## Elastic constant C11, transverse speed of sound and elastic constant C33 for crystals that contain nickel

Below are the elastic constant C11, transverse speed of sound and elastic constant C33 of 8 crystals that contain nickel, each obtained from a MACE-MPA-0 calculation in MACE.

| crystal | C11 (GPa) | transverse speed of sound (km/s) | C33 (GPa) |
|---|---|---|---|
| Al2CoNi3 (P4mm) | 208 | 2.93 | 163.86 |
| Al7Ni3WMo (P312) | 181 | 2.95 | 281.64 |
| CoNi2RuSi8 (R-3m) | 214 | 2.78 | 259.99 |
| CoNi2 (CdI2 type) | 371 | 3.39 | 386.70 |
| Mn2Ni3Rh3 (P-4m2) | 282 | 3.21 | 282.63 |
| Al2Ni3Cu (P-6m2) | 287 | 3.03 | 316.64 |
| Mn2Fe3Ni4Pt (P4mm) | 238 | 2.72 | 232.51 |
| Al3NiIrRu (P3m1) | 351 | 3.16 | 374.50 |

- For CoNi2 the transverse speed of sound is 3.39 km/s, the highest transverse speed of sound listed. For Mn2Fe3Ni4Pt it is 2.72 km/s, the lowest transverse speed of sound listed.
- A higher transverse speed of sound mostly goes with a higher elastic constant C33 in this table.
- One case against the trend: for Al2CoNi3 the transverse speed of sound is 2.93 km/s and the elastic constant C33 is 163.86 GPa, for CoNi2RuSi8 the transverse speed of sound is 2.78 km/s and the elastic constant C33 is 259.99 GPa. The higher transverse speed of sound here comes with the lower elastic constant C33.